We calculated the minimum direct gap and ionisation energy of 13 films with (010) faces that contain arsenic with HSE06@PBE in GPAW, and the results are listed below. All calculations start from crystal structures relaxed with PBE.

```
crystal           crystal structure    film  minimum direct gap (eV)  ionisation energy (eV)
Cs6InAs3(010)                P2_1/m  12.9 Å                     0.75                    2.19
Al5GaAs4P2(010)                  Cm   6.0 Å                     1.01                    5.72
BaGa2As2(010)                P2_1/c  20.2 Å                     1.24                    4.51
ZnAs(010)                      Pbca  11.0 Å                     1.55                    5.17
K2NaAlAs2(010)                 Ibam  22.7 Å                     1.58                    2.40
Ga3As2P(010)                   Imm2  12.0 Å                     1.79                    5.37
MgSiAs2(010)                 Pna2_1   8.4 Å                     2.06                    5.75
Ga3AlAs4(010)                    Cm   8.1 Å                     2.14                    5.62
Al2GaAs2P(010)                   Cm   8.0 Å                     2.14                    5.78
Al3As2P(010)                   Imm2  18.0 Å                     2.22                    5.84
Al4GaAsP4(010)                   Cm   7.9 Å                     2.28                    6.06
Al2Ga2InAs5(010)                 Cm   4.1 Å                     2.44                    5.76
Al4SbAs3(010)                    Cm   4.1 Å                     2.60                    5.88
```

No crystal here goes above the minimum direct gap of Al4SbAs3(010), which is 2.60 eV, or below that of Cs6InAs3(010), which is 0.75 eV. On the whole, crystals with a larger minimum direct gap also have a higher ionisation energy, though not every pair follows this. Not every crystal fits, though. K2NaAlAs2(010) has a larger minimum direct gap than Al5GaAs4P2(010) (1.58 eV against 1.01 eV), yet a lower ionisation energy (2.40 eV against 5.72 eV).